### Point defects in crystals that contain carbon, density of states near the Fermi level and distance to the site's neighbours

10 point defects in crystals that contain carbon, density of states near the Fermi level and distance to the site's neighbours. All values calculated with PBE in VASP 6.6.1.

| crystal | crystal structure | defect | DOS within 0.4 eV of the Fermi level (states/eV per atom) | mean distance to neighbours (Å) |
|---|---|---|---|---|
| YB2C2 | P4/mbm | O-doped, cell of 30 atoms | 0.136 | 1.92 |
| Si2GeC | P3m1 | 25% B | 0.162 | 2.04 |
| TiNbC2 | R-3m | N-doped, cell of 28 atoms | 0.331 | 2.22 |
| Ti3WC4 | R-3m | Mg-doped, cell of 32 atoms | 0.264 | 2.24 |
| HfTa2C3 | P-3m1 | W-doped, cell of 24 atoms | 0.302 | 2.25 |
| Ta3Nb2C5 | I4/mmm | 10% B | 0.331 | 2.26 |
| NbC | rock salt | 25% Sn | 0.440 | 2.28 |
| W2C | P-31m | F-doped, cell of 27 atoms | 0.595 | 2.28 |
| Cr4AlGaC2 | P-6m2 | 25% P | 0.856 | 2.34 |
| Ti3Ta3Al2C4 | P-3m1 | 25% Ga | 0.294 | 2.97 |

- As a tendency, distance to the site's neighbours is larger in crystals whose density of states near the Fermi level is higher.
- N-doped TiNbC2 and Ti3Ta3Al2C4 with 25% Ga depart from this. The density of states near the Fermi level of N-doped TiNbC2 is higher (0.331 states/eV per atom against 0.294 states/eV per atom), but its distance to the site's neighbours is smaller (2.22 Å against 2.97 Å).
- The mean distance to the site's neighbours is 2.49 Å among the 3 crystals that contain tantalum and 2.19 Å among the others.